Crystals that contain nickel, densities of states near the Fermi level

The table gives densities of states near the Fermi level for 9 crystals that contain nickel, calculated with LDA in VASP 6.6.1. All calculations use structures relaxed with r2SCAN. The mean atomic mass column follows directly from each formula.

| crystal | structure | mean atomic mass (u) | DOS within 0.2 eV of the Fermi level (states/eV per atom) |
|---|---|---|---|
| CoNiSiGe | Pmm2 | 54.6 | 0.51 |
| NiCuO2 | I4_122 | 38.6 | 0.68 |
| NiPdGe2 | Pmn2_1 | 77.6 | 0.33 |
| NiCuPd4Sn2 | Pmmm | 98.2 | 0.40 |
| NiRuGe4 | R-3m | 75.0 | 0.50 |
| MnFeNi3Pd3 | Pmmm | 75.8 | 0.76 |
| ZnAl4Ni | I422 | 38.7 | 0.35 |
| Ta2Ni3 | P4/nmm | 107.6 | 0.52 |
| CoNiSi4 | R-3m | 38.3 | 0.18 |

At the ends of the density of states near the Fermi level range stand CoNiSi4, with 0.18 states/eV per atom, and MnFeNi3Pd3, with 0.76 states/eV per atom. Mean atomic mass and density of states near the Fermi level show no clear relation in this table. The mean atomic mass hardly separates NiCuO2 (38.6 u) from ZnAl4Ni (38.7 u). Their densities of states near the Fermi level, 0.68 states/eV per atom and 0.35 states/eV per atom, are clearly apart. Whether every crystal here can actually be made is not shown by calculations of this kind. Some exist only on paper.